# Comparing crystals with the rock-salt structure by longitudinal speed of sound and volume per atom

Here we look at 21 crystals with the rock-salt structure. For each one, the table gives the longitudinal speed of sound and volume per atom as calculated with r2SCAN using VASP.

| crystal | longitudinal speed of sound (km/s) | volume per atom (Å³) |
|---|---|---|
| CsH | 2.3 | 32.537 |
| NaI | 2.7 | 33.347 |
| AgI | 2.8 | 28.696 |
| RbH | 3.0 | 27.119 |
| LiI | 3.1 | 26.928 |
| EuTe | 3.2 | 34.940 |
| GeSn | 3.8 | 23.596 |
| CdSe | 4.1 | 23.079 |
| PtS | 4.3 | 15.807 |
| KH | 4.5 | 22.669 |
| NdSe | 4.5 | 27.223 |
| SnO | 4.5 | 16.178 |
| LaAs | 4.6 | 29.752 |
| ThN | 5.1 | 17.268 |
| PaN | 5.2 | 15.115 |
| NdS | 5.2 | 24.061 |
| HfN | 6.1 | 11.478 |
| TiAs | 6.1 | 17.329 |
| TaC | 6.7 | 11.149 |
| NbC | 8.7 | 11.448 |
| TiN | 10.3 | 9.526 |

Looking down the column, EuTe has the largest volume per atom in the table (34.940 Å³), while TiN has the smallest (9.526 Å³). As a general pattern, the longitudinal speed of sound tends to be lower where the volume per atom is larger. Some crystals may not follow it. Looking closely, NdS and PtS do not fit the pattern. The volume per atom is 24.061 Å³ for NdS and 15.807 Å³ for PtS, while the longitudinal speed of sound is 5.2 km/s for NdS and 4.3 km/s for PtS, so the longitudinal speed of sound of NdS is higher.